## The band gap and effective electron mass of crystals that contain calcium

Calculations with LDA in FLEUR MaX-R8.1 gave the band gap and effective electron mass of 7 crystals that contain calcium. These values are collected in the table. The structures used here come from an earlier relaxation with r2SCAN. The mean atomic mass was worked out from the formula. The calculations did not produce it.

| crystal | structure | mean atomic mass (u) | band gap (eV) | electron mass (mₑ) |
|---|---|---|---|---|
| CaTiO3 | cubic perovskite | 27.19 | 1.80 | 0.525 |
| CaCl2 | rutile | 36.99 | 5.04 | 0.892 |
| CaHfO3 | cubic perovskite | 53.31 | 3.58 | 0.484 |
| CaLiBr3 | cubic perovskite | 57.35 | 2.83 | 0.442 |
| NaCaBr3 | cubic perovskite | 60.56 | 2.84 | 0.405 |
| CaMgBiF | P4/nmm | 73.09 | 0.68 | 0.240 |
| CsCaBr3 | cubic perovskite | 82.54 | 4.07 | 0.321 |

Crystals with a larger effective electron mass mostly have a lower mean atomic mass. Check CaCl2 and CaTiO3 for yourself. CaCl2 has the larger effective electron mass (0.892 mₑ, against 0.525 mₑ for CaTiO3), yet its mean atomic mass (36.99 u) is higher than that of CaTiO3 (27.19 u). CaCl2 has the largest effective electron mass in the table, at 0.892 mₑ. CaMgBiF has the smallest, at 0.240 mₑ.